Mean nearest-neighbour distance and lattice parameter c for a set of crystals of the NiAs type

We calculate the mean nearest-neighbour distance and lattice parameter c of 13 crystals of the NiAs type. We use MACE-MPA-0 and run the calculations in MACE. The table below shows the results.

| crystal | mean nearest-neighbour distance (Å) | c (Å) |
|---|---|---|
| CrP | 2.325 | 5.8275 |
| HfSe | 2.728 | 7.3704 |
| FeSe | 2.543 | 5.1006 |
| FeS | 2.316 | 5.2291 |
| SiSn | 2.855 | 7.0080 |
| CoPd | 2.642 | 8.5381 |
| LaS | 2.980 | 7.5985 |
| CoSi | 2.303 | 5.0753 |
| GdAs | 2.984 | 7.2211 |
| PdBi | 2.864 | 5.6976 |
| BN | 1.752 | 3.9310 |
| NiSi | 2.347 | 4.8602 |
| IrAs | 2.563 | 5.4327 |

As a rule, a larger mean nearest-neighbour distance comes with a larger lattice parameter c. The rule is a tendency, not a law. An exception is GdAs against CoPd: GdAs has the larger mean nearest-neighbour distance of the two (2.984 Å against 2.642 Å), yet its lattice parameter c of 7.2211 Å is smaller than that of CoPd (8.5381 Å). At the top of the mean nearest-neighbour distance scale stands GdAs, with 2.984 Å. At the bottom stands BN, with 1.752 Å.